The following table collects calculated values of the density of states near the Fermi level, distance to the site's neighbours, change in volume per atom and maximum atomic spin moment for 12 point defects in crystals that contain copper. Each value was obtained with PBE, as implemented in the unnamed plane-wave code.

| crystal | crystal structure | defect | DOS within 0.4 eV of the Fermi level (states/eV per atom) | mean distance to neighbours (Å) | change in volume (%) | max. spin moment of an atom (μB) |
|---|---|---|---|---|---|---|
| Al3In2CuO8 | Cm | Hg-doped, cell of 28 atoms | 0.13 | 2.3674 | 0.532 | 0.365 |
| Cu2As2O7 | C2 | 16.7% Ag | 0.17 | 2.1409 | 1.563 | 0.612 |
| Al2CuIr | Cmme | Fe-doped, cell of 32 atoms | 0.20 | 2.6985 | -0.222 | 2.811 |
| MnCu2SnS4 | I-42m | 12.5% Br | 0.25 | 2.8267 | 5.170 | 3.913 |
| AlCu | C2/m | Fe-doped, cell of 30 atoms | 0.30 | 2.6939 | -0.587 | 2.465 |
| Al2NiCu | Cm | 11.1% Fe | 0.31 | 2.6590 | -0.430 | 0.891 |
| Zn2NiCu | Pmmm | Fe-doped, −2.4% biaxial strain in the (010) plane, cell of 32 atoms | 0.41 | 2.5997 | 0.548 | 2.238 |
| Al3Cu2PtIr2 | Cmm2 | Fe-doped, cell of 32 atoms | 0.42 | 2.6772 | -0.377 | 2.734 |
| CuAuSn8 | C222 | Mn-doped, cell of 40 atoms | 0.45 | 2.7718 | -0.380 | 2.581 |
| FeCuSeO | P3m1 | 25% Cl | 0.69 | 2.5602 | -0.721 | 3.325 |
| Co2Cu3 | R-3m | 12.5% Ni | 0.88 | 2.5305 | -0.131 | 1.653 |
| CoNiCu2 | Cm | Zn-doped, cell of 24 atoms | 0.95 | 2.5566 | 0.883 | 1.653 |

Where the maximum atomic spin moment is larger, the distance to the site's neighbours is mostly larger too. The tendency does not hold for FeCuSeO with 25% Cl and Fe-doped AlCu: FeCuSeO with 25% Cl has the larger maximum atomic spin moment, 3.325 μB against 2.465 μB, but a smaller distance to the site's neighbours, 2.5602 Å against 2.6939 Å.

The distance to the site's neighbours ranges from 2.1409 Å for Cu2As2O7 with 16.7% Ag to 2.8267 Å for MnCu2SnS4 with 12.5% Br. Averaged over the 3 crystals that contain oxygen, the distance to the site's neighbours is 2.3562 Å. The remaining crystals average 2.6682 Å.